We calculated transverse speed of sound, elastic constant C44 and longitudinal speed of sound for 11 crystals that contain magnesium with PET-OMAD-S, using UPET 0.3.1, and put the results in the table below.

<table>
<tr><th>crystal</th><th>structure</th><th>transverse speed of sound (km/s)</th><th>C44 (GPa)</th><th>longitudinal speed of sound (km/s)</th></tr>
<tr><td>MgAl2GeN4</td><td>I-4</td><td>5.1</td><td>137</td><td>8.91</td></tr>
<tr><td>LaMg4Si3</td><td>P4/mmm</td><td>3.2</td><td>32</td><td>5.68</td></tr>
<tr><td>MgZn2S3</td><td>P3m1</td><td>2.7</td><td>21</td><td>5.46</td></tr>
<tr><td>MgBeCdS3</td><td>P3m1</td><td>2.5</td><td>14</td><td>5.24</td></tr>
<tr><td>MgCuSn</td><td>half-Heusler</td><td>2.5</td><td>38</td><td>4.44</td></tr>
<tr><td>MgCd2SeS2</td><td>P3m1</td><td>1.9</td><td>14</td><td>4.20</td></tr>
<tr><td>MgSnAs2</td><td>I-42d</td><td>2.2</td><td>29</td><td>4.15</td></tr>
<tr><td>MgCdSe2</td><td>R3m</td><td>1.7</td><td>12</td><td>3.85</td></tr>
<tr><td>Ca2Mg4Bi3P</td><td>P3m1</td><td>2.2</td><td>29</td><td>3.74</td></tr>
<tr><td>Mg4PBr5</td><td>P-62m</td><td>1.8</td><td>16</td><td>3.69</td></tr>
<tr><td>CsKMgSe2</td><td>P-4m2</td><td>1.7</td><td>8</td><td>3.36</td></tr>
</table>

Roughly speaking, crystals with a higher longitudinal speed of sound tend to have a higher transverse speed of sound too. MgCd2SeS2 and Ca2Mg4Bi3P don't follow the trend. The longitudinal speed of sound of MgCd2SeS2 is 4.20 km/s, that of Ca2Mg4Bi3P 3.74 km/s, yet MgCd2SeS2 has the lower transverse speed of sound: 1.9 km/s against 2.2 km/s. Of the crystals listed, 3 contain selenium. Their transverse speed of sound averages 1.8 km/s, against 2.8 km/s for the remaining ones.

Keep in mind that some of these crystals exist only on paper, and calculations of this kind can't say whether every one of them can be made.